The table lists formation energy, maximum atomic spin moment and volume per atom for 9 crystals that contain vanadium, calculated with PBE+U in VASP. The mean atomic mass is not a result of the calculations. It follows directly from the formula.

| crystal | structure | formation energy (eV/atom) | max. spin moment of an atom (μB) | volume per atom (Å³) | mean atomic mass (u) |
|---|---|---|---|---|---|
| CsVTl2F6 | R-3 | -2.751 | 1.89 | 22.8 | 71 |
| Cs2VCu3F12 | C2/m | -2.522 | 0.99 | 16.9 | 41 |
| CaVSb2O6 | R3 | -2.241 | 1.02 | 15.3 | 43 |
| VAgPdF6 | P31c | -2.129 | 1.87 | 14.1 | 42 |
| SrVGeO5 | C2/c | -2.668 | 1.03 | 13.0 | 36 |
| Li2VP2O8 | Cc | -2.690 | 1.04 | 12.8 | 20 |
| BaSr2V6O15 | C2 | -2.751 | 1.01 | 12.6 | 36 |
| BaNaV2F11 | I4/m | -3.192 | 1.03 | 12.4 | 31 |
| VCr2CoO6 | C2 | -2.160 | 2.94 | 10.4 | 31 |

No crystal here exceeds the formation energy of VAgPdF6, which is -2.129 eV/atom, and none falls below that of BaNaV2F11, which is -3.192 eV/atom. Sorting the crystals by maximum atomic spin moment leaves the formation energies without a clear trend. With a maximum atomic spin moment of 1.02 μB for CaVSb2O6 and 1.03 μB for BaNaV2F11, the two are close in maximum atomic spin moment. Their formation energies, -2.241 eV/atom and -3.192 eV/atom, are clearly apart.